# Calculated formation energy, Poisson's ratio and transverse speed of sound of crystals of space group I4mm that contain germanium

The following table holds the formation energy, Poisson's ratio and transverse speed of sound of 10 crystals of space group I4mm that contain germanium. All values come from calculations with SevenNet-l3i5 in SevenNet.

\begin{tabular}{lrrr}
\hline
crystal & formation energy (eV/atom) & Poisson's ratio & transverse speed of sound (km/s) \\
\hline
TaNb3Ge4Sn2Sb2 & -0.254 & 0.3021 & 2.598 \\
YCu2SiGe & -0.565 & 0.3079 & 2.698 \\
WSiGe & -0.147 & 0.3095 & 2.944 \\
TaNb3Ge4Sb2As2 & -0.346 & 0.3175 & 2.716 \\
Fe2Si3Ge & -0.324 & 0.3388 & 3.050 \\
TiWGe & -0.332 & 0.3423 & 2.559 \\
TaNb3Zn2Ge4Sb2 & -0.111 & 0.3450 & 2.357 \\
TaNb3In2Ge4Sb2 & -0.162 & 0.3568 & 2.125 \\
Fe2SiGe3 & -0.153 & 0.3610 & 2.448 \\
VWGe & -0.120 & 0.3844 & 1.927 \\
\hline
\end{tabular}

Sorting by Poisson's ratio, we find that the transverse speed of sound mostly falls as the Poisson's ratio rises. Fe2Si3Ge departs from this tendency. Its Poisson's ratio is higher than that of TaNb3Ge4Sn2Sb2 (0.3388 against 0.3021), but its transverse speed of sound is higher (3.050 km/s against 2.598 km/s). Among the crystals, Fe2Si3Ge reaches the highest transverse speed of sound with 3.050 km/s, while VWGe shows the lowest transverse speed of sound with 1.927 km/s.